Calculated mean nearest-neighbour distance, effective electron mass and band gap of crystals that contain oxygen

Below are calculated values of mean nearest-neighbour distance, effective electron mass and band gap for 8 crystals that contain oxygen. All calculations used r2SCAN in VASP.

| crystal | structure | mean nearest-neighbour distance (Å) | electron mass (mₑ) | band gap (eV) |
|---|---|---|---|---|
| Mg5ZnO6 | P31m | 1.97 | 0.35 | 3.67 |
| CaCdSn2O6 | R3 | 2.10 | 0.28 | 2.51 |
| BaSrZrTiO6 | P4/nmm | 2.15 | 0.65 | 2.86 |
| BaZrAl2O6 | R32 | 1.99 | 1.59 | 3.53 |
| Sc2Si2O7 | C2/m | 1.71 | 1.96 | 4.94 |
| Li2MgC2O6 | R-3 | 1.49 | 1.88 | 5.20 |
| Sc3InO6 | Pm | 2.06 | 0.53 | 3.31 |
| ZrHfGe2O8 | C222 | 1.92 | 0.55 | 3.63 |

Crystals with a larger band gap mostly have a smaller mean nearest-neighbour distance. Mg5ZnO6 departs from the tendency relative to ZrHfGe2O8: a larger band gap (3.67 eV against 3.63 eV) with a larger mean nearest-neighbour distance (1.97 Å against 1.92 Å). BaSrZrTiO6 has the largest mean nearest-neighbour distance in the table, 2.15 Å, and Li2MgC2O6 the smallest, 1.49 Å.